For 11 crystals that contain nickel, the density of states near the Fermi level and density were calculated with HSE06 in the unnamed plane-wave code. The values are collected in the following table.

```
crystal             DOS within 0.2 eV of the Fermi level (states/eV per atom)  density (g/cm³)
NiPd2Sn (Heusler)                                                        0.41             10.8
TaAlNi2 (Heusler)                                                        0.36             10.3
Ni3Sb (P6_3/mmc)                                                         0.48              9.9
NiCu2 (I4/mmm)                                                           0.39              9.0
NiCu2 (Cmcm)                                                             0.24              9.0
Al3NiCuIr (P4mm)                                                         0.14              8.6
Ni3Si (P6_3/mmc)                                                         0.29              8.2
ZrAlNi2 (Heusler)                                                        0.61              7.0
HfTi2NiSi4 (Pm)                                                          0.40              6.1
Sr2NiCuSb2 (P-6m2)                                                       0.23              5.8
Ti6AlNi (Pm-3)                                                           0.77              4.9
```

Here the density varies without clear regard to the density of states near the Fermi level. The highest density of states near the Fermi level in the table belongs to Ti6AlNi (0.77 states/eV per atom), the lowest to Al3NiCuIr (0.14 states/eV per atom). The 4 crystals that contain copper have a mean density of states near the Fermi level of 0.25 states/eV per atom, while the others average 0.47 states/eV per atom.